Crystals that contain titanium: calculated mean nearest-neighbour distances

The table below collects the calculated mean nearest-neighbour distances of 8 crystals that contain titanium, obtained with PBEsol in the unnamed code. The mean atomic mass is given by the chemical formula alone and was not calculated.

```
crystal              mean nearest-neighbour distance (Å)  mean atomic mass (u)
HfTiO4 (Pmma)                                      1.977                  48.4
ZrTi2Pb3O9 (Cm)                                    2.011                  63.5
HfTiS4 (P-4m2)                                     2.460                  59.1
TiSi (rock salt)                                   2.519                  38.0
ZrHfTi2Se8 (Pmm2)                                  2.540                  83.1
TiCu2 (Cmcm)                                       2.551                  58.3
Ti2AlCu (P4/mmm)                                   2.695                  46.6
Ti2TaNbAl4 (I4/mmm)                                2.803                  59.7
```

With 2.803 Å, Ti2TaNbAl4 has the largest mean nearest-neighbour distance in the table, and HfTiO4 has the smallest, at 1.977 Å. Across these crystals, the mean atomic mass does not follow the mean nearest-neighbour distance in any evident way.